I used UPET 0.3.1 with PET-OMat-S to calculate the mean nearest-neighbour distance, transverse speed of sound and elastic constant C12 of 12 crystals of space group I4mm. The table collects the results.

| crystal | mean nearest-neighbour distance (Å) | transverse speed of sound (km/s) | C12 (GPa) |
|---|---|---|---|
| TiTaVC3 | 2.104 | 4.65 | 190.3 |
| Ti2NbC2N | 2.127 | 5.27 | 184.6 |
| TaNbWC3 | 2.197 | 3.70 | 256.1 |
| Hf2TiNb2C5 | 2.218 | 4.38 | 162.7 |
| CoNiPtSi6 | 2.352 | 2.58 | 91.2 |
| AlNiPt | 2.500 | 2.31 | 151.4 |
| Fe2Ni2Ru | 2.525 | 2.97 | 77.6 |
| CoIrRu | 2.594 | 3.38 | 63.7 |
| VW2Si5Ge | 2.595 | 4.11 | 148.7 |
| SrZn3Ga | 2.750 | 1.85 | 13.7 |
| SrPtSn3 | 2.846 | 1.48 | 46.1 |
| HfTiAg | 2.894 | 2.13 | 43.0 |

- The mean nearest-neighbour distance of HfTiAg, 2.894 Å, is the largest in the table, and that of TiTaVC3, 2.104 Å, is the smallest.
- Where the mean nearest-neighbour distance is larger, the elastic constant C12 tends to be lower.
- One deviation concerns VW2Si5Ge and Fe2Ni2Ru: with 2.595 Å against 2.525 Å, VW2Si5Ge has the larger mean nearest-neighbour distance, yet its elastic constant C12, 148.7 GPa, is higher than the 77.6 GPa of Fe2Ni2Ru.